### Calculated effective electron mass and effective hole mass for crystals that contain oxygen

For 17 crystals that contain oxygen, effective electron mass and effective hole mass were calculated with PBEsol in SIESTA. The table sums up what came out. Before these calculations, the structures were relaxed with a different method, PBE. The average atomic mass needs no calculation of this kind, since the formula fixes it.

```
crystal     structure  electron mass (mₑ)  hole mass (mₑ)  mean atomic mass (u)
KBiO2            R-3m                0.34           2.101                  70.0
Hf3SnO8         I-42m                0.67           1.496                  65.2
LuYO3            P3m1                0.46           0.856                  62.4
ZnCdSn2O4          Cm                0.30           0.931                  59.9
RbLaZrHfO6         Cm                0.72           1.387                  59.0
LaScO3           P3m1                1.00           1.880                  46.4
YGaO3             R3c                0.43           2.574                  41.3
ScAl2BiO6         R32                0.47           1.288                  40.4
KAsO2            R-3m                0.35           2.224                  36.5
BaCaMg2O4      P4/mmm                0.27           0.941                  36.3
MgHfAl2O6        Pmma                0.80           1.186                  35.3
Sc3Zn2GaO8       R-3m                0.31           1.429                  33.1
ScInSi2O7          C2                0.52           2.507                  29.8
AlGaO3           C2/m                0.30           4.667                  28.9
SiGeO4         C222_1                0.60           2.598                  27.5
Mg5Zn2O7       I4/mmm                0.29           0.859                  26.0
Al3GaO6            Cm                0.35           4.164                  24.7
```

Of all the crystals listed, LaScO3 has the largest effective electron mass (1.00 mₑ) and BaCaMg2O4 the smallest (0.27 mₑ). There is no obvious pattern connecting mean atomic mass with effective electron mass in the table.